For 7 crystals that contain phosphorus, the table gives the minimum direct gaps. The calculations used LDA as implemented in Elk. The crystal structures had been relaxed beforehand with PBE. The mean atomic mass needs no calculation. It follows from the formula.

```
crystal    structure  minimum direct gap (eV)  mean atomic mass (u)
Al2AsP          P3m1                      1.7                 39.96
GaInP2          P3m1                      0.3                 61.62
InP      zinc blende                      0.2                 72.90
GaInP2         P-4m2                      0.5                 61.62
KZnP        P6_3/mmc                      0.7                 45.15
NaSrP          P-62m                      1.1                 47.19
GaP      zinc blende                      1.4                 50.35
```

There is a tendency for the mean atomic mass to decrease as the minimum direct gap increases. GaP and KZnP go against this tendency. The minimum direct gap of GaP is larger (1.4 eV against 0.7 eV), yet its mean atomic mass is higher (50.35 u against 45.15 u). The 3 crystals that contain indium have a mean minimum direct gap of 0.3 eV. The others have a mean of 1.2 eV. At 1.7 eV, the minimum direct gap of Al2AsP is the largest in the set. The minimum direct gap of InP is the smallest, at 0.2 eV.